### Computed values of distance to the site's neighbours, change in volume per atom and substitution energy across gallium-doped crystals

Listed below are 7 gallium-doped crystals together with their distance to the site's neighbours, change in volume per atom and substitution energy. Each value is the result of a MACE-MPA-0+D3(BJ) calculation performed in MACE.

```
crystal	crystal structure	defect	mean distance to neighbours (Å)	change in volume (%)	substitution energy (eV)
ZrSiC2	R3m	Ga-doped, cell of 28 atoms	2.208	1.186	0.51
Zn4SiSnO8	I-4	Ga-doped, cell of 28 atoms	1.885	0.184	-0.47
SiGeO4	C222_1	Ga-doped, cell of 24 atoms	1.830	2.159	1.21
ZnHgTeS	Pmm2	Ga-doped, cell of 32 atoms	2.519	0.628	0.47
Mg2TiSiO6	R3	Ga-doped, cell of 40 atoms	1.982	2.511	3.38
W4Se7S	P3m1	Ga-doped, cell of 36 atoms	2.541	0.344	2.42
ZnSiN2	R3m	Ga-doped, cell of 28 atoms	1.932	-0.163	-0.59
```

At the two ends of the range in substitution energy are Ga-doped ZnSiN2, with −0.59 eV, and Ga-doped Mg2TiSiO6, with 3.38 eV. A higher substitution energy mostly goes together with a larger change in volume per atom in this table. The tendency does not hold for Ga-doped W4Se7S and Ga-doped ZrSiC2: with 2.42 eV the substitution energy of Ga-doped W4Se7S is higher than the 0.51 eV of Ga-doped ZrSiC2, while the change in volume per atom of Ga-doped W4Se7S, 0.344 %, is smaller than that of Ga-doped ZrSiC2, 1.186 %.